**Electron affinity, mean nearest-neighbour distance and ionisation energy for films with (001) faces**

For 8 films with (001) faces, VASP calculations at the PBE+D3(BJ) level give the electron affinity, mean nearest-neighbour distance and ionisation energy shown below.

| crystal | crystal structure | film | electron affinity (eV) | mean nearest-neighbour distance (Å) | ionisation energy (eV) |
|---|---|---|---|---|---|
| Cs2KI3(001) | – | 10 Å, Cs at the surface | 1.0 | 3.4970 | 4.474 |
| Rb2KI3(001) | – | 10 Å, Rb at the surface | 1.4 | 3.4961 | 5.393 |
| KI(001) | – | 10 Å, K at the surface | 1.6 | 3.4858 | 5.678 |
| KNa2I3(001) | – | 10 Å, Na at the surface | 2.7 | 3.2951 | 6.138 |
| SrS(001) | – | 9 Å, Sr at the surface | 2.0 | 2.9552 | 4.470 |
| SrPb2S3(001) | – | 9 Å, Pb at the surface | 3.3 | 2.9073 | 4.351 |
| MgO(001) | rock salt | 6.3 Å | 1.7 | 2.0987 | 5.244 |
| GeO2(001) | rutile | 4.4 Å | 6.4 | 1.8139 | 6.861 |

As electron affinity rises, mean nearest-neighbour distance mostly falls. Against this tendency, the electron affinity of KNa2I3(001) exceeds that of MgO(001) (2.7 eV against 1.7 eV), while its mean nearest-neighbour distance is larger: 3.2951 Å against 2.0987 Å. The 4 crystals that contain potassium have a mean electron affinity of 1.7 eV. The others average 3.4 eV.